For 8 crystals of space group Cmc2_1, the table shows the band gap on the k-point mesh and maximum atomic spin moment. These were obtained from r2SCAN calculations in VASP. The geometry of each crystal was relaxed beforehand, using PBE+U. Zero stands for any gap under 0.1 eV. The mean atomic mass is not a result of the calculations. It follows from the formula.

| crystal | mean atomic mass (u) | gap on the k-point mesh (eV) | max. spin moment of an atom (μB) |
|---|---|---|---|
| Sc3NiO6 | 29 | 1.15 | 1.9 |
| CaV3FeO8 | 29 | 0.00 | 4.1 |
| Cr3Ni2O8 | 31 | 0.00 | 2.3 |
| Mn2GeO5 | 33 | 0.17 | 3.8 |
| BaYCo4O7 | 44 | 0.00 | 2.8 |
| BaMnFeO4 | 45 | 0.62 | 3.9 |
| BaFeF4 | 45 | 1.28 | 3.7 |
| KCo4BiO7 | 46 | 0.00 | 2.6 |

Knowing the mean atomic mass of a crystal here says little about its band gap on the k-point mesh.